# Log entry: bulk modulus and minimum optical phonon frequency of crystals that contain aluminium

Here are bulk modulus and minimum optical phonon frequency for 10 crystals that contain aluminium. All values come from PET-OMAD-S+D3(BJ) calculations run in UPET.

```
crystal,structure,bulk modulus (GPa),min. optical phonon at Γ (cm⁻¹)
Sc2AlGa2N5,R3m,229.18,110.9
LiAlSi2N4,I-4,190.41,357.3
Al4GaInN6,Cm,187.53,101.8
ScAlGa2N4,Pm,177.52,135.3
AlGaInN3,P3m1,170.48,55.4
Sc2AlGaN4,P3m1,164.30,101.6
AlGa2As2P,I-4m2,75.82,70.5
AlGa5As4P2,R3,75.48,55.1
Al2In4B2Sb3As5,C2,66.78,39.8
Al2GaSb2As,I-4m2,59.55,53.7
```

In most cases the crystal with the higher bulk modulus also has the higher minimum optical phonon frequency. Sc2AlGa2N5 and LiAlSi2N4 don't fit this. The bulk modulus of Sc2AlGa2N5 is higher (229.18 GPa vs. 190.41 GPa), but its minimum optical phonon frequency of 110.9 cm⁻¹ is lower than the 357.3 cm⁻¹ of LiAlSi2N4.